The table lists the shear modulus, density, electronic permittivity and transverse speed of sound of 6 crystals that contain scandium, all calculated with LDA in the unnamed plane-wave code.

| crystal | structure | shear modulus (GPa) | density (g/cm³) | electronic relative permittivity | transverse speed of sound (km/s) |
|---|---|---|---|---|---|
| Y2ScInN4 | R-3m | 114.53 | 6.415 | 9.857 | 4.2 |
| Sc3In2N5 | R-3m | 125.74 | 6.328 | 9.280 | 4.5 |
| Sc3GaInN5 | R3m | 118.06 | 5.996 | 9.363 | 4.4 |
| ScAl2InN4 | Pmmm | 155.68 | 5.562 | 7.200 | 5.3 |
| YScV2O8 | I-4 | 58.18 | 4.745 | 5.671 | 3.5 |
| ScAlO3 | P6_3/mmc | 109.64 | 3.974 | 4.085 | 5.3 |

The density ranged from 3.974 g/cm³ for ScAlO3 to 6.415 g/cm³ for Y2ScInN4. In most cases, a higher density went with a higher electronic permittivity. One counterexample was Sc3In2N5, whose density of 6.328 g/cm³ was higher than that of Sc3GaInN5, at 5.996 g/cm³. Its electronic permittivity, 9.280, was nevertheless lower than the 9.363 found for Sc3GaInN5.